# On the width of the top valence band, c/a ratio and density of crystals that contain oxygen

The following table contains the width of the top valence band, c/a ratio and density of 13 crystals that contain oxygen. These values were obtained by calculation with PBE, run in the unnamed plane-wave code.

| crystal | top valence band width (eV) | c/a | density (g/cm³) |
|---|---|---|---|
| HfO2 (P4_2/nmc) | 0.95 | 1.46 | 10.22 |
| PbTiO3 (P4mm) | 1.37 | 1.25 | 7.14 |
| BiVO4 (I4_1/a) | 0.65 | 2.28 | 6.84 |
| SnO2 (rutile) | 1.18 | 0.67 | 6.63 |
| WO3 (P6/mmm) | 1.07 | 0.51 | 6.29 |
| InGaZnO4 (R3m) | 0.45 | 7.78 | 6.14 |
| ZnO (wurtzite) | 1.71 | 1.61 | 5.48 |
| LiNbO3 (R-3c) | 0.36 | 2.64 | 4.52 |
| LiNbO3 (R3c) | 0.31 | 2.70 | 4.51 |
| KNbO3 (P4mm) | 1.50 | 1.06 | 4.44 |
| TiO2 (rutile) | 1.56 | 0.64 | 4.15 |
| Al2O3 (corundum) | 0.60 | 2.73 | 3.87 |
| SiO2 (P4_12_12) | 0.63 | 1.40 | 2.18 |

The table showed a tendency for the width of the top valence band to be smaller in crystals where the c/a ratio was larger. Compared with WO3, ZnO had a larger c/a ratio, 1.61 against 0.51, and yet a larger width of the top valence band, 1.71 eV against 1.07 eV, contrary to the tendency.